### Change in volume per atom, distance to the site's neighbours and density of states near the Fermi level across point defects in crystals that contain copper

For 8 point defects in crystals that contain copper, the change in volume per atom, distance to the site's neighbours and density of states near the Fermi level given below were calculated at the r2SCAN level using VASP.

| crystal | crystal structure | defect | change in volume (%) | mean distance to neighbours (Å) | DOS within 0.4 eV of the Fermi level (states/eV per atom) |
|---|---|---|---|---|---|
| Al2CuIr | P4/mmm | 25% Zn | -0.03 | 2.5916 | 0.3 |
| MgCuPI | Pmm2 | 12.5% Te | 2.31 | 2.6856 | 0.4 |
| Zn2CdCuO4 | P3m1 | 25% F | 3.50 | 2.2988 | 0.2 |
| Cu2AuSn | Amm2 | 6.25% Li | -0.26 | 2.8011 | 0.3 |
| BaCuO2 | Cmcm | 25% N | 1.90 | 1.8337 | 0.5 |
| ZrCuSiAs | P4/nmm | 25% Ni | -1.17 | 2.6976 | 0.3 |
| ZrAlCu | Imma | 8.33% Hf | -0.23 | 3.0481 | 0.9 |
| Sr2Cu6P5 | I4/mmm | As-doped, cell of 26 atoms | 1.34 | 2.5060 | 0.2 |

The distance to the site's neighbours ranges from 1.8337 Å for BaCuO2 with 25% N to 3.0481 Å for ZrAlCu with 8.33% Hf. Change in volume per atom and distance to the site's neighbours broadly run against each other in this set, with a larger change in volume per atom usually matched by a smaller distance to the site's neighbours. The tendency does not hold for MgCuPI with 12.5% Te compared with As-doped Sr2Cu6P5. Although the change in volume per atom of MgCuPI with 12.5% Te is larger, 2.31 % as opposed to 1.34 %, its distance to the site's neighbours of 2.6856 Å is larger than the 2.5060 Å of As-doped Sr2Cu6P5. ZrAlCu with 8.33% Hf and ZrCuSiAs with 25% Ni also do not follow the trend. The change in volume per atom is larger for ZrAlCu with 8.33% Hf (-0.23 %) than for ZrCuSiAs with 25% Ni (-1.17 %), while the distance to the site's neighbours of ZrAlCu with 8.33% Hf (3.0481 Å) is larger than that of ZrCuSiAs with 25% Ni (2.6976 Å).